### Effective electron mass and band gap in a set of crystals that contain hafnium

For 6 crystals that contain hafnium, the effective electron mass and band gap were calculated with vdW-DF-cx, using VASP, and are listed in the table. The crystal structures had been relaxed with PBE before these calculations. The mean atomic mass comes from the formula of each crystal rather than from the calculations.

```
crystal	electron mass (mₑ)	band gap (eV)	mean atomic mass (u)
HfSiC2 (P6_3mc)	0.3	1.02	58
HfSi2Ge2Sn3O16 (Pmm2)	0.3	1.49	41
Hf3Si2Ge2SnO16 (Pmm2)	0.4	1.61	46
Mg2HfGeO6 (R3)	0.5	3.79	40
Zr3HfO8 (Amm2)	0.8	4.12	48
ZrHfO4 (Pban)	0.8	4.30	56
```

On average, the effective electron mass is 0.3 mₑ for the 3 crystals that contain silicon, and 0.7 mₑ for the rest. In most cases, a crystal whose band gap is larger also has a larger effective electron mass.